## Films with (010) faces and their calculated mean nearest-neighbour distance and surface energy

Calculated values of the mean nearest-neighbour distance and surface energy are reported for 8 films with (010) faces. SevenNet 0.13.0 was used throughout, with SevenNet-l3i5 as the method.

| crystal | crystal structure | film | mean nearest-neighbour distance (Å) | surface energy (J/m²) |
|---|---|---|---|---|
| TaNb3O8(010) | Cmmm | 7.0 Å | 1.9533 | 0.8 |
| TaNbB2(010) | Amm2 | 9.8 Å | 2.1253 | 3.5 |
| Ga5AsP4(010) | Cm | 5.8 Å | 2.3647 | 0.7 |
| NbV(010) | Cmmm | 4.6 Å | 2.5447 | 1.7 |
| AlRu3(010) | Immm | 8.6 Å | 2.5894 | 2.4 |
| TaWSi3Ge(010) | Amm2 | 6.9 Å | 2.5967 | 1.4 |
| TaMo4(010) | Fmmm | 6.7 Å | 2.6973 | 2.3 |
| Sr3As4(010) | Fdd2 | 4.4 Å | 2.7705 | 0.4 |

No consistent trend linking the surface energy to the mean nearest-neighbour distance can be identified from the values listed. The highest surface energy in the table is found for TaNbB2(010) (3.5 J/m²), and the lowest for Sr3As4(010) (0.4 J/m²).